The table below lists the refractive index at 589 nm, band gap and onset of strong absorption of 8 crystals that contain calcium, calculated with PBEsol in GPAW 26.7.0. Mean atomic masses were derived from the formulas, not obtained from the calculations.

| crystal | refractive index at 589 nm | band gap (eV) | mean atomic mass (u) | onset of absorption above 10 per μm (eV) |
|---|---|---|---|---|
| CaWSe4 (I4_1/a) | 3.2 | 0.3 | 90.0 | 1.3 |
| CaMg2PN (P4/mmm) | 3.6 | 0.3 | 26.7 | 1.6 |
| CaAg2SiS4 (I222) | 3.3 | 0.4 | 51.5 | 2.3 |
| CaAgAuSiS4 (C2) | 3.2 | 0.5 | 62.7 | 2.5 |
| Ca4H7F (P-43m) | 2.1 | 0.9 | 15.5 | 3.6 |
| CaHF (P4/nmm) | 1.8 | 2.4 | 20.0 | 4.1 |
| Ca4H3F5 (P-43m) | 1.7 | 4.7 | 21.5 | 5.1 |
| CaF2 (fluorite) | 1.5 | 7.2 | 26.0 | 8.4 |

By and large, band gap increases along with onset of strong absorption across these crystals. Onset of strong absorption ranges from 1.3 eV for CaWSe4 up to 8.4 eV for CaF2. Mean onset of strong absorption: 5.3 eV for the 4 crystals that contain fluorine, 1.9 eV for all others.